**Calculated maximum atomic spin moment and maximum gap near the Fermi level for point defects in crystals that contain bismuth**

Below are maximum atomic spin moment and maximum gap near the Fermi level of 10 point defects in crystals that contain bismuth. All values were calculated in VASP with r2SCAN. Geometries come from a prior relaxation with PBE.

| crystal | crystal structure | defect | max. spin moment of an atom (μB) | max. gap near the Fermi level (eV) |
|---|---|---|---|---|
| ScFeBi2O6 | R3 | Bi vacancy (site 2 of 2), cell of 29 atoms | 4.1 | 0.933 |
| AlFe2BiO6 | R3 | Sn-doped, cell of 40 atoms | 4.0 | 1.350 |
| Cs2AgBiCl6 | Fm-3m | Ti-doped, cell of 40 atoms | 0.9 | 1.587 |
| Bi2Sb2Te3S3 | – | Ti-doped, sheet, cell of 20 atoms | 0.8 | 0.788 |
| K2BiSbO6 | R3 | Ru-doped, cell of 40 atoms | 0.8 | 0.727 |
| YBi2ClO4 | P4/mmm | Ti-doped, cell of 32 atoms | 0.7 | 1.661 |
| LuBi2ClO4 | P4/mmm | Bi interstitial, cell of 33 atoms | 0.5 | 0.343 |
| NaBiS2 | R-3m | S-on-Bi antisite, cell of 28 atoms | 0.3 | 0.892 |
| CdBiS2Br | C2/m | Sb-doped, cell of 30 atoms | 0.3 | 1.028 |
| BiSbO4 | C2/c | 25% Pb | 0.2 | 2.213 |

The maximum gap near the Fermi level does not follow the maximum atomic spin moment in any clear way here. The largest maximum gap near the Fermi level belongs to BiSbO4 with 25% Pb, at 2.213 eV. The smallest maximum gap near the Fermi level belongs to the Bi interstitial in LuBi2ClO4, at 0.343 eV.